Calculated volume per atom, maximum zone-centre phonon frequency without LO shift and minimum optical phonon frequency for crystals of two elements

This table gives calculated volume per atom, maximum zone-centre phonon frequency without LO shift and minimum optical phonon frequency of 15 crystals of two elements. The calculations were done with PET-MAD-S 1.6 in UPET 0.3.1.

| crystal | volume per atom (Å³) | max. phonon at Γ, no LO shift (cm⁻¹) | min. optical phonon at Γ (cm⁻¹) |
|---|---|---|---|
| Si7Sn (P3m1) | 21.8 | 494.3 | 62 |
| HfGe (P-3m1) | 20.4 | 235.8 | 75 |
| In2Au (antifluorite) | 23.7 | 111.8 | 108 |
| Al2Cu (CdI2 type) | 14.2 | 350.1 | 157 |
| NbMo2 (Fmmm) | 16.4 | 209.3 | 122 |
| TcO3 (ReO3 type) | 13.0 | 632.6 | 278 |
| CrN (WC type) | 8.1 | 547.2 | 388 |
| Si7C5 (Cm) | 12.0 | 896.0 | 120 |
| K3As (Fm-3m) | 32.7 | 125.7 | 69 |
| HfSi2 (Fddd) | 16.0 | 348.8 | 128 |
| Cu2Pt (P-3m1) | 13.0 | 240.6 | 82 |
| Ge3N4 (Fd-3m) | 9.9 | 846.4 | 153 |
| Ge3As4 (P6_3/m) | 27.1 | 271.3 | -74 |
| LiCl (wurtzite) | 20.5 | 369.6 | 68 |
| Ge5C3 (Pmm2) | 14.1 | 677.1 | 112 |

The largest volume per atom belongs to K3As with 32.7 Å³, the smallest volume per atom to CrN with 8.1 Å³. Minimum optical phonon frequency and volume per atom mostly change in opposite directions, with higher minimum optical phonon frequencies going along with smaller volumes per atom. Al2Cu and Si7C5 go against this. Al2Cu has the higher minimum optical phonon frequency (157 cm⁻¹ against 120 cm⁻¹), yet its volume per atom, 14.2 Å³, is larger than that of Si7C5, 12.0 Å³. The tendency likewise fails for NbMo2 and Cu2Pt. With 122 cm⁻¹ against 82 cm⁻¹, NbMo2 has the higher minimum optical phonon frequency, while its volume per atom (16.4 Å³) is larger than that of Cu2Pt (13.0 Å³). K3As and LiCl have nearly the same minimum optical phonon frequency (69 cm⁻¹ and 68 cm⁻¹) but clearly different volumes per atom (32.7 Å³ and 20.5 Å³). Where the table shows a negative phonon frequency, the mode is imaginary and the structure is not stable in this form.